### Calculated density and mean nearest-neighbour distance for crystals of four elements

Entries: 11 crystals of four elements. Columns: density and mean nearest-neighbour distance, as calculated with PET-OMAD-S in UPET. Only the mean atomic mass is not computed here. It is derived from the formula.

```
crystal     structure  density (g/cm³)  mean atomic mass (u)  mean nearest-neighbour distance (Å)
Ta2NbWO8         Immm              9.2                    64                                 1.99
GaAg2Si2B       P-6m2              6.1                    59                                 2.41
Al3GaAg4S8         C2              4.2                    52                                 2.33
MgZn3SeS3         R3m              3.9                    49                                 2.35
TiNbAlC        P6_3mc              5.4                    45                                 2.30
K2NaBiF6       P4/mmm              3.8                    42                                 2.33
Mg2CdGe3O6         Cm              4.6                    40                                 1.94
Zn3AlInO6         R3m              5.7                    39                                 1.95
HfSi2GeO8          Pm              6.5                    36                                 1.83
Mg4WSiO8         P3m1              4.7                    31                                 1.86
NaLi3H8N4         I-4              1.3                     7                                 1.32
```

As a rule, though not without exceptions, a crystal with a higher mean atomic mass also has a larger mean nearest-neighbour distance. The comparison between Ta2NbWO8 and MgZn3SeS3 breaks the pattern. The mean atomic mass is 64 u for Ta2NbWO8 and 49 u for MgZn3SeS3, but the mean nearest-neighbour distance of Ta2NbWO8, 1.99 Å, is smaller than the 2.35 Å found for MgZn3SeS3. Of all entries, GaAg2Si2B has the largest mean nearest-neighbour distance at 2.41 Å, while NaLi3H8N4 has the smallest at 1.32 Å.